## Calculated degree of spin polarisation near the Fermi level, maximum atomic spin moment and density of states near the Fermi level for crystals that contain manganese

We calculated the degree of spin polarisation near the Fermi level, maximum atomic spin moment and density of states near the Fermi level of 7 crystals that contain manganese with r2SCAN, using GPAW. The results are collected in the table. All calculations started from structures that had been relaxed with PBEsol. The mean atomic mass in the table was taken from the formula, not calculated.

| crystal | structure | degree of spin polarisation (%) | max. spin moment of an atom (μB) | mean atomic mass (u) | DOS within 0.2 eV of the Fermi level (states/eV per atom) |
|---|---|---|---|---|---|
| MnAs | NiAs type | 7 | 3.1 | 64.9 | 0.5 |
| Mn3CrTe4 | P-3m1 | 14 | 3.9 | 90.9 | 0.3 |
| MnFe2Ge | Heusler | 19 | 2.2 | 59.8 | 0.9 |
| MnPt5 | Cmmm | 20 | 3.9 | 171.7 | 0.8 |
| MnAlGe | P4/nmm | 34 | 2.3 | 51.5 | 0.3 |
| Mn2Au3Ir3 | P-4m2 | 37 | 4.0 | 159.7 | 0.7 |
| MnFe2Ni3 | Pmmm | 47 | 3.3 | 57.1 | 0.6 |

The largest maximum atomic spin moment in the table was found for Mn2Au3Ir3, at 4.0 μB. The smallest maximum atomic spin moment was that of MnFe2Ge, at 2.2 μB. Crystals with a larger maximum atomic spin moment mostly had a higher mean atomic mass as well, though not in every case. MnAlGe and MnFe2Ge went against the tendency. The maximum atomic spin moment was larger for MnAlGe (2.3 μB) than for MnFe2Ge (2.2 μB), while the mean atomic mass of MnAlGe (51.5 u) was lower than that of MnFe2Ge (59.8 u).